**Computed mean nearest-neighbour distance and ionisation energy for sheets that contain molybdenum**

Listed below are mean nearest-neighbour distance and ionisation energy of 7 sheets that contain molybdenum. Every value was calculated with PBE using SIESTA 5.4.2.

```
crystal,mean nearest-neighbour distance (Å),ionisation energy (eV)
MoSe2,2.5687,5.35
WMoSe4,2.5715,5.38
Mo2TeS3,2.4774,5.41
NbReMo2S8,2.4212,5.49
Mo2SeS3,2.4447,5.82
MoS3,2.2038,6.20
ZrMoS4,2.4714,6.20
```

Crystals with a larger mean nearest-neighbour distance mostly have a lower ionisation energy, though not without exceptions. ZrMoS4 runs against this: its mean nearest-neighbour distance is larger than that of NbReMo2S8 (2.4714 Å against 2.4212 Å), yet its ionisation energy, 6.20 eV, is higher than the 5.49 eV of NbReMo2S8.